Calculated change in volume per atom and distance to the site's neighbours for hafnium-doped crystals that contain oxygen

This brief covers 10 hafnium-doped crystals that contain oxygen. Their change in volume per atom and distance to the site's neighbours were calculated with MACE-MPA-0, run in MACE.

| crystal | crystal structure | defect | change in volume (%) | mean distance to neighbours (Å) |
|---|---|---|---|---|
| Ba3Ta2CdO9 | P-3m1 | Hf-doped, cell of 30 atoms | 0.8 | 2.100 |
| SrSnO3 | cubic perovskite | Hf-doped, cell of 40 atoms | 0.1 | 2.061 |
| La2O3 | P-3m1 | Hf-doped, cell of 30 atoms | -2.8 | 2.233 |
| ZnO | wurtzite | Hf-doped, cell of 36 atoms | 2.8 | 1.973 |
| ScAlGa2O6 | R3 | Hf-doped, cell of 40 atoms | 0.6 | 2.090 |
| WO3 | P4/nmm | Hf-doped, cell of 32 atoms | 1.9 | 2.035 |
| ZrGeO4 | I4_1/a | Hf-doped, cell of 24 atoms | -0.7 | 2.211 |
| Mg2TiGeO6 | R3 | Hf-doped, cell of 40 atoms | 1.2 | 2.084 |
| Ba2ZrSnO6 | P4/mmm | Hf-doped, cell of 40 atoms | -0.5 | 2.096 |
| Ba4Nb2O9 | P6_3/m | Hf-doped, cell of 30 atoms | 0.2 | 2.004 |

As a tendency, a larger distance to the site's neighbours goes with a smaller change in volume per atom. For Hf-doped Ba3Ta2CdO9 and Hf-doped SrSnO3 the order is different: Hf-doped Ba3Ta2CdO9 has the larger distance to the site's neighbours (2.100 Å versus 2.061 Å), while its change in volume per atom (0.8 %) is larger than that of Hf-doped SrSnO3 (0.1 %). A further exception is Hf-doped Mg2TiGeO6 against Hf-doped Ba4Nb2O9. Hf-doped Mg2TiGeO6 has the larger distance to the site's neighbours (2.084 Å against 2.004 Å), yet its change in volume per atom, at 1.2 %, is larger than the 0.2 % of Hf-doped Ba4Nb2O9. Of all the entries, Hf-doped La2O3 has the largest distance to the site's neighbours, at 2.233 Å. The smallest distance to the site's neighbours, 1.973 Å, is found for Hf-doped ZnO.